Bulk modulus, Poisson's ratio and mean nearest-neighbour distance for crystals that contain tellurium

The table lists 10 crystals that contain tellurium. For each, it gives the bulk modulus, Poisson's ratio and mean nearest-neighbour distance. The values were calculated with SevenNet-l3i5 in SevenNet.

```
crystal,bulk modulus (GPa),Poisson's ratio,mean nearest-neighbour distance (Å)
TaTeF2 (P4/mmm),87.1,0.313,2.22
Fe2TeS3 (Pm),114.9,0.299,2.28
In4TeSeO4 (Cmmm),75.0,0.415,2.41
ZnCu2GeTe3Se (P1),51.7,0.339,2.50
Zn3Te2S (I-4m2),52.2,0.316,2.54
ZnCd3Te2SeS (Pm),42.8,0.346,2.60
Ge5Te3SeS (Cm),27.2,0.302,2.67
ZnCoTe2 (P-3m1),65.8,0.338,2.67
ZnGaInTe4 (I-4),27.8,0.269,2.71
Sn4TeSe3 (Cmmm),45.1,0.291,3.04
```

The mean nearest-neighbour distance ranged from 2.22 Å for TaTeF2 to 3.04 Å for Sn4TeSe3. A larger mean nearest-neighbour distance generally went with a lower bulk modulus. This was a tendency, not a strict rule. An exception appeared with Sn4TeSe3. Its mean nearest-neighbour distance of 3.04 Å exceeded the 2.67 Å of Ge5Te3SeS. Its bulk modulus of 45.1 GPa was nonetheless higher than that of Ge5Te3SeS, which was 27.2 GPa.